# Crystals of three elements compared by Young's modulus and bulk modulus

Here we have 9 crystals of three elements, and for each one the Young's modulus and bulk modulus were calculated with SOGGA, using VASP.

```
crystal  structure  Young's modulus (GPa)  bulk modulus (GPa)
AgSi2P3         Cm                  105.2               98.32
GaAgSe2      I-42d                   48.2               62.74
TeSeO6         R-3                  259.3              115.30
AgInTe2      I-42d                   39.2               46.17
LaLuO3       P-6m2                  106.3              110.76
Y3AlO6          R3                  183.5              154.02
InAgSe2      I-42d                   38.6               55.85
Ga6As5N       P31m                  115.8               82.43
Hg2SeS          Cm                   39.4               56.19
```

Looking across the table, a higher Young's modulus tends to come with a higher bulk modulus. Compare TeSeO6 with Y3AlO6. The Young's modulus is higher for TeSeO6 (259.3 GPa against 183.5 GPa), but the bulk modulus of TeSeO6 is lower (115.30 GPa against 154.02 GPa). TeSeO6 comes out with the highest Young's modulus in the table, 259.3 GPa, while InAgSe2 has the lowest, 38.6 GPa. The 3 crystals that contain oxygen have a mean Young's modulus of 183.0 GPa, while the others average 64.4 GPa.